I calculated the maximum zone-centre phonon frequency without LO shift, minimum optical phonon frequency, volume per atom and lattice parameter c of 9 crystals with the wurtzite structure with PET-OMat-S, using UPET, and collect the results in the table below.

| crystal | max. phonon at Γ, no LO shift (cm⁻¹) | min. optical phonon at Γ (cm⁻¹) | volume per atom (Å³) | c (Å) |
|---|---|---|---|---|
| BN | 1111.09 | 456.4 | 6.0 | 4.222 |
| SiC | 805.94 | 256.3 | 10.5 | 5.072 |
| AlN | 707.86 | 232.7 | 10.6 | 5.012 |
| GaN | 669.24 | 146.2 | 11.8 | 5.241 |
| InN | 536.24 | 87.5 | 16.1 | 5.794 |
| ZnTe | 170.76 | 37.8 | 29.6 | 7.170 |
| CdSe | 174.42 | 37.0 | 29.9 | 7.158 |
| CuCl | 253.69 | 33.8 | 19.7 | 6.291 |
| AgCl | 190.03 | 25.5 | 27.6 | 6.851 |

The lattice parameter c and the maximum zone-centre phonon frequency without LO shift broadly run against each other in this table. A larger lattice parameter c usually comes with a lower maximum zone-centre phonon frequency without LO shift. An exception is SiC: its lattice parameter c of 5.072 Å is larger than that of AlN (5.012 Å), but its maximum zone-centre phonon frequency without LO shift is higher, 805.94 cm⁻¹ compared with 707.86 cm⁻¹.